**Computed density, density of states near the Fermi level and formation energy for crystals of three elements**

The table lists the density, density of states near the Fermi level and formation energy of 13 crystals of three elements, calculated with PBEsol in GPAW 26.7.0.

| crystal | structure | density (g/cm³) | DOS within 0.2 eV of the Fermi level (states/eV per atom) | formation energy (eV/atom) |
|---|---|---|---|---|
| CuAg5Bi2 | Pm | 11.07 | 0.32 | 0.0909 |
| NbVN2 | P-3m1 | 7.46 | 0.44 | −1.1725 |
| CoPtSi2 | Pmn2_1 | 9.72 | 0.21 | −0.6643 |
| CaCd2S3 | Cmmm | 4.24 | 0.18 | −0.7893 |
| ZrRu2Sn | Heusler | 10.47 | 0.11 | −0.6084 |
| TaIrSi2 | Pmc2_1 | 12.35 | 0.33 | −0.3348 |
| HfTiSi2 | P2_1/m | 7.45 | 0.27 | −0.8497 |
| CaRh2Ge2 | I4/mmm | 7.36 | 0.33 | −0.8256 |
| CaCu2Bi2 | P-3m1 | 8.11 | 0.36 | −0.1439 |
| In3Au2Sn | R3m | 10.07 | 0.36 | −0.2488 |
| NbRuMo2 | Heusler | 10.46 | 1.20 | 0.0839 |
| CoNi2Ge6 | I4/mmm | 7.57 | 0.33 | −0.2435 |
| Hg2PbS3 | P-3m1 | 8.89 | 0.14 | −0.2608 |

Comparing formation energy with density of states near the Fermi level across the table reveals no clear trend. Of all entries, the density of states near the Fermi level is highest for NbRuMo2, at 1.20 states/eV per atom, and lowest for ZrRu2Sn, at 0.11 states/eV per atom.